# Worked example: minimum direct gaps of crystals that contain lead

The following table contains calculated values of minimum direct gaps for 11 crystals that contain lead. The calculations were carried out in Quantum ESPRESSO with PBE. Before these calculations, the crystal structures had been relaxed with PBEsol. Unlike the other values, the mean atomic mass is not a calculated result. It is taken from the formula.

```
crystal             minimum direct gap (eV)  mean atomic mass (u)
Pb5Te4Se (I4/mmm)                       0.4                   163
ZnPbSe2 (P3m1)                          1.4                   108
ZrHfPb2O6 (I4mm)                        2.7                    78
MgPbO3 (R3c)                            1.1                    56
Na2SnPbI6 (P4/mmm)                      0.6                   113
ZrTiPb2O6 (Imm2)                        2.8                    65
HfTi2Pb3O9 (P4mm)                       2.0                    69
PtPbF6 (R-3m)                           2.1                    65
Cd5PbTeSe5 (Cm)                         1.3                   108
BaZr2PbO6 (Amm2)                        3.8                    62
CdPb2Se2S (Immm)                        0.9                   119
```

As a rule, crystals with a larger minimum direct gap are seen to have a lower mean atomic mass, although there are exceptions. The trend does not hold everywhere. Compared with MgPbO3, ZrHfPb2O6 has a larger minimum direct gap (2.7 eV against 1.1 eV), but its mean atomic mass is higher (78 u against 56 u). The smallest minimum direct gap in this set, 0.4 eV, belongs to Pb5Te4Se, and the largest minimum direct gap, 3.8 eV, belongs to BaZr2PbO6. For the 3 crystals that contain zirconium, the minimum direct gap averages 3.1 eV. The remaining crystals average 1.2 eV.